We consider 8 point defects in crystals that contain mercury. Their change in volume per atom and distance to the site's neighbours, given in the table, are results of PBE calculations carried out in the unnamed plane-wave code.

| crystal | crystal structure | defect | change in volume (%) | mean distance to neighbours (Å) |
|---|---|---|---|---|
| Cd2HgTe2Se | Imm2 | P-doped, cell of 30 atoms | -2.6 | 2.51 |
| Hg5Te3Se2 | R3m | Cd-doped, cell of 30 atoms | -0.1 | 2.84 |
| GaInHgTe4 | I-4 | Ge-doped, cell of 35 atoms | -0.7 | 2.75 |
| Cd3Hg2Se2S3 | R3m | I-doped, cell of 40 atoms | 2.8 | 3.01 |
| Cd2Hg2SeS3 | R3m | Al-doped, cell of 32 atoms | -0.8 | 2.37 |
| CdHg5S6 | Pm | 20% Al | -1.9 | 2.37 |
| Cd3Hg3Te2SeS3 | P31m | Au-doped, cell of 36 atoms | -1.0 | 2.63 |
| MnHgSe2 | Cm | Cr-doped, cell of 32 atoms | -0.2 | 2.53 |

In most cases, the crystals whose change in volume per atom is larger are also those whose distance to the site's neighbours is larger. Consider, as a counterexample, Al-doped Cd2Hg2SeS3 and P-doped Cd2HgTe2Se. The change in volume per atom is -0.8 % for Al-doped Cd2Hg2SeS3 and -2.6 % for P-doped Cd2HgTe2Se, whereas the distance to the site's neighbours is 2.37 Å and 2.51 Å, so the distance to the site's neighbours of Al-doped Cd2Hg2SeS3 is smaller despite its larger change in volume per atom.